Below are the elastic constant C13, Young's modulus and elastic constant C33 for 9 crystals of four elements. I computed every value with PET-OMat-S in UPET 0.3.1.

| crystal | structure | C13 (GPa) | Young's modulus (GPa) | C33 (GPa) |
|---|---|---|---|---|
| Cs4CrPtF12 | R-3m | 10.11 | 15.1 | 21.8 |
| MgCd4SeS4 | R3m | 35.47 | 46.3 | 84.9 |
| NaScInHg | P4/nmm | 39.60 | 55.0 | 56.2 |
| Zn2Hg2TeS3 | P3m1 | 39.75 | 42.3 | 97.2 |
| Ti2TaAl12Mo | P4/mmm | 57.33 | 199.2 | 236.2 |
| Ba2Zr2Ge3O12 | R-3 | 57.69 | 114.0 | 116.7 |
| TaSi5SnC5 | P3 | 75.87 | 243.9 | 393.6 |
| Li2ScVRh4 | R-3m | 102.35 | 139.0 | 213.3 |
| Ta2Nb3MoC6 | P3m1 | 211.32 | 418.6 | 476.0 |

On the whole the elastic constant C13 goes up with the elastic constant C33, with some exceptions. Compare MgCd4SeS4 and NaScInHg. The elastic constant C33 of MgCd4SeS4 is higher (84.9 GPa against 56.2 GPa), and still its elastic constant C13 is lower (35.47 GPa against 39.60 GPa).

The elastic constant C13 runs from 10.11 GPa for Cs4CrPtF12 up to 211.32 GPa for Ta2Nb3MoC6. Averaged over the 3 crystals that contain tantalum, the elastic constant C13 is 114.84 GPa. For the rest it is 47.49 GPa.